Calculated minimum direct gaps of crystals that contain chlorine

The table summarizes r2SCAN results from GPAW for the minimum direct gaps of 12 crystals that contain chlorine. All calculations start from structures that had already been relaxed with PBEsol. Unlike the other columns, the mean atomic mass comes from the formula alone rather than from the calculations.

```
crystal	mean atomic mass (u)	minimum direct gap (eV)
Mg2PCl (R3m)	28.8	0.68
CaCl2 (fluorite)	37.0	5.34
Na3YCl6 (R-3)	37.1	6.03
Mg2AsCl (R3m)	39.7	0.39
K2SnCl6 (Fm-3m)	45.5	2.93
KInBrCl (P4mm)	67.3	3.28
RbBr2Cl (P4/mmm)	70.2	1.99
CsGeBrCl2 (P4/mmm)	71.3	0.50
Mg2BiCl (R3m)	73.3	0.67
CsRbTlSbCl6 (F-43m)	75.7	1.43
Cs2SnPbCl6 (P4/mmm)	80.4	1.37
Cs2HgCl4 (P2_1)	86.9	3.52
```

The minimum direct gap spans from 0.39 eV for Mg2AsCl up to 6.03 eV for Na3YCl6. No obvious connection between the mean atomic mass and the minimum direct gap emerges from these values. Of the crystals in the table, 3 contain magnesium. Their mean minimum direct gap is 0.58 eV, against 2.93 eV for the others.